This table gives computed volume per atom, density and formation energy for 17 crystals that contain silver. The calculations used SevenNet-l3i5 as implemented in SevenNet 0.13.0. The mean atomic mass is not a computed result. It follows directly from the chemical formula.

| crystal | volume per atom (Å³) | density (g/cm³) | formation energy (eV/atom) | mean atomic mass (u) |
|---|---|---|---|---|
| CoAgBi4 (P2_1/c) | 25.849 | 10.736 | 0.0972 | 167.1 |
| TlAgTe2 (I-4m2) | 30.378 | 7.755 | −0.0470 | 141.9 |
| AgAuSn2 (P3m1) | 23.875 | 9.429 | −0.0952 | 135.6 |
| LiAg2Bi (Heusler) | 20.847 | 8.596 | −0.1588 | 107.9 |
| NiAg2Sn (Pmn2_1) | 17.130 | 9.527 | 0.0063 | 98.3 |
| ZnAg3 (P6_3/mmc) | 17.151 | 9.415 | −0.0292 | 97.2 |
| BaAgP (P6_3/mmc) | 26.812 | 5.701 | −0.7569 | 92.1 |
| AlAgTeS (P1) | 26.276 | 4.653 | −0.5334 | 73.6 |
| Nb2Ag2Se3O3 (R3) | 19.043 | 5.986 | −1.0696 | 68.6 |
| NaAg (Fd-3m) | 22.003 | 4.938 | −0.0465 | 65.4 |
| YAgSO (P3m1) | 22.646 | 4.488 | −1.4685 | 61.2 |
| AgP2 (P2_1/c) | 19.291 | 4.872 | −0.0363 | 56.6 |
| TiAl2Ag (P3m1) | 17.051 | 5.106 | −0.1045 | 52.4 |
| NaAgO (P-43m) | 15.309 | 5.310 | −0.5708 | 49.0 |
| NaAgO (P4/mmm) | 16.046 | 5.066 | −0.7115 | 49.0 |
| NaAgO (half-Heusler) | 15.481 | 5.251 | −0.5343 | 49.0 |
| AgSiF6 (P-1) | 13.212 | 3.927 | −2.4014 | 31.2 |

CoAgBi4 has the highest density in the table, at 10.736 g/cm³. AgSiF6 has the lowest, at 3.927 g/cm³. We observe a positive trend between the density and the mean atomic mass. Exceptions may occur. Compare NaAgO (P-43m) with AlAgTeS. The density is higher for NaAgO (P-43m) (5.310 g/cm³ against 4.653 g/cm³). The mean atomic mass is lower for NaAgO (P-43m) (49.0 u against 73.6 u). Density is mean atomic mass over volume per atom. For AlAgTeS, the mean atomic mass is larger than for NaAgO (P-43m), but the volume per atom is also larger, 26.276 Å³ against 15.309 Å³. The volume difference dominates. Hence AlAgTeS is the less dense crystal. The trend likewise fails for NaAgO (P4/mmm) and YAgSO. With 5.066 g/cm³ against 4.488 g/cm³, NaAgO (P4/mmm) has the higher density. The mean atomic mass of NaAgO (P4/mmm) (49.0 u) is still lower than that of YAgSO (61.2 u). YAgSO is less dense than NaAgO (P4/mmm) despite its heavier atoms. The reason is the volume per atom, which is 22.646 Å³ for YAgSO and 16.046 Å³ for NaAgO (P4/mmm). Since density is the mean atomic mass divided by this volume, the extra room outweighs the extra mass.